# Crystals that contain platinum, calculated density of states near the Fermi level and Fermi velocity

Below are density of states near the Fermi level and Fermi velocity for 17 crystals that contain platinum. These are calculated values, obtained with LAK in VASP 6.6.1. The crystal structures were relaxed beforehand with PBE. Mean atomic mass comes from the chemical formula, not from the calculations.

| crystal | DOS within 0.2 eV of the Fermi level (states/eV per atom) | mean Fermi velocity (×10⁵ m/s) | mean atomic mass (u) |
|---|---|---|---|
| Ca2ZnPt (Amm2) | 0.515 | 5.20 | 85 |
| Ti2ZnPt (P4mm) | 0.510 | 3.79 | 89 |
| FeNi2Pt (Pmmm) | 0.661 | 3.75 | 92 |
| Mn2ZnPt (P4mm) | 0.544 | 3.78 | 93 |
| CoPtSi (half-Heusler) | 0.416 | 7.00 | 94 |
| HgPtO2 (R-3m) | 0.830 | 3.57 | 107 |
| PdPtSi (half-Heusler) | 0.450 | 6.87 | 110 |
| Zr2ZnPt (P4mm) | 0.574 | 4.28 | 111 |
| FePdPt (Imm2) | 0.497 | 5.29 | 119 |
| TiPt (Pmma) | 0.828 | 3.66 | 121 |
| Pt2SiGe (P4/mmm) | 0.465 | 6.55 | 123 |
| FeNiPtW (P4mm) | 0.672 | 3.92 | 123 |
| NiPt (P4/mmm) | 0.824 | 4.59 | 127 |
| PtIrSi (half-Heusler) | 0.289 | 10.79 | 138 |
| Hf2ZnPt (P4mm) | 0.515 | 4.19 | 154 |
| VPtIrRe (Pmm2) | 0.518 | 4.70 | 156 |
| InAuPtSn (F-43m) | 0.457 | 9.60 | 156 |

PtIrSi has the highest Fermi velocity in the table, at 10.79 ×10⁵ m/s. HgPtO2 has the lowest, at 3.57 ×10⁵ m/s. The density of states near the Fermi level and the Fermi velocity tend to move in opposite directions in this table.

Compare NiPt with Ti2ZnPt. The density of states near the Fermi level is 0.824 states/eV per atom for NiPt and 0.510 states/eV per atom for Ti2ZnPt. The Fermi velocity is 4.59 ×10⁵ m/s for NiPt and 3.79 ×10⁵ m/s for Ti2ZnPt, so NiPt has the higher Fermi velocity despite its higher density of states near the Fermi level. The density of states near the Fermi level is 0.465 states/eV per atom for Pt2SiGe and 0.457 states/eV per atom for InAuPtSn, almost equal. The Fermi velocity, however, is 6.55 ×10⁵ m/s and 9.60 ×10⁵ m/s. Down the group, with only one element changed, the Fermi velocity changes direction along the way: Ti2ZnPt 3.79 ×10⁵ m/s, Zr2ZnPt 4.28 ×10⁵ m/s, Hf2ZnPt 4.19 ×10⁵ m/s. Of the crystals listed, 4 contain silicon. Their mean Fermi velocity is 7.80 ×10⁵ m/s, against 4.64 ×10⁵ m/s for the others.